The band gap, effective hole mass and effective electron mass below were calculated for 20 crystals that contain tin with rev-vdW-DF2, using VASP 6.6.1. Mean atomic masses come from the formulas, not from the calculations.

| crystal | structure | mean atomic mass (u) | band gap (eV) | hole mass (mₑ) | electron mass (mₑ) |
|---|---|---|---|---|---|
| PtSnP2Se6 | C2 | 85.0 | 0.573 | 1.97 | 0.552 |
| MgGe2SnO4 | Cm | 44.0 | 1.274 | 1.57 | 0.423 |
| ZnSn3O4 | R3m | 60.7 | 1.202 | 1.54 | 0.642 |
| ZrSnF6 | P2/c | 40.5 | 4.095 | 1.32 | 1.387 |
| SnPO3 | C2/m | 39.5 | 1.901 | 1.32 | 0.537 |
| PtSnS4 | P-3m1 | 73.7 | 0.579 | 1.15 | 0.417 |
| V2Sn3O8 | C2 | 45.1 | 1.950 | 1.14 | 1.581 |
| PtSnS4 | P3m1 | 73.7 | 0.683 | 1.08 | 0.544 |
| GeSn7O8 | Cm | 64.5 | 1.300 | 1.04 | 0.333 |
| CaSnI2F2 | P4mm | 75.1 | 2.052 | 0.99 | 0.417 |
| MgSn3O4 | Amm2 | 55.6 | 0.961 | 0.92 | 0.331 |
| SnPbI2F2 | P4mm | 103.0 | 1.573 | 0.88 | 0.375 |
| ZrSn2S6 | P-3m1 | 57.9 | 0.904 | 0.85 | 0.598 |
| SnPbI4 | R-3m | 138.9 | 1.865 | 0.85 | 0.326 |
| ZrSnCl6 | P-31m | 52.8 | 2.353 | 0.75 | 2.258 |
| SnPbNF | Amm2 | 89.7 | 0.536 | 0.72 | 0.252 |
| GeSnS2 | Cmc2_1 | 63.9 | 0.789 | 0.35 | 0.306 |
| Sn8Se3S5 | Cm | 84.2 | 0.744 | 0.34 | 0.216 |
| Sn8Se5S3 | P1 | 90.0 | 0.553 | 0.23 | 0.201 |
| SnPbTeS | Amm2 | 121.4 | 0.429 | 0.19 | 0.134 |

In most cases, a crystal with a larger effective hole mass also has a larger effective electron mass. Compare PtSnS4 (P-3m1) and ZrSnCl6: the effective hole mass of PtSnS4 (P-3m1) is larger (1.15 mₑ against 0.75 mₑ), but its effective electron mass is smaller (0.417 mₑ against 2.258 mₑ). The effective hole mass of PtSnS4 (P-3m1) and of V2Sn3O8 is almost equal, 1.15 mₑ and 1.14 mₑ, yet the effective electron mass differs clearly, 0.417 mₑ against 1.581 mₑ.